Using GPAW at the RPBE level, we have calculated the lattice parameter a, formation energy and band gap of 6 crystals of space group R3, and the table below sets them side by side.

| crystal | a (Å) | formation energy (eV/atom) | band gap (eV) |
|---|---|---|---|
| Ru4Si3Pb | 6.865 | -0.17 | 0.00 |
| Ru4Si3C | 6.827 | -0.18 | 0.00 |
| Ru4Si3Ge | 6.763 | -0.49 | 0.17 |
| AlIn3O6 | 5.425 | -1.68 | 1.55 |
| Al3InO6 | 5.048 | -2.35 | 3.43 |
| Mg2TiSiO6 | 5.008 | -2.58 | 3.34 |

The 3 crystals that contain oxygen have a mean band gap of 2.77 eV, while the remaining ones average 0.06 eV. On the whole, crystals with a higher formation energy tend to have a smaller band gap, although the trend is not without exceptions. The tendency does not hold for Al3InO6 and Mg2TiSiO6. With a higher formation energy (-2.35 eV/atom against -2.58 eV/atom), Al3InO6 still has a larger band gap (3.43 eV against 3.34 eV).

Band gaps calculated with RPBE are usually smaller than the measured ones.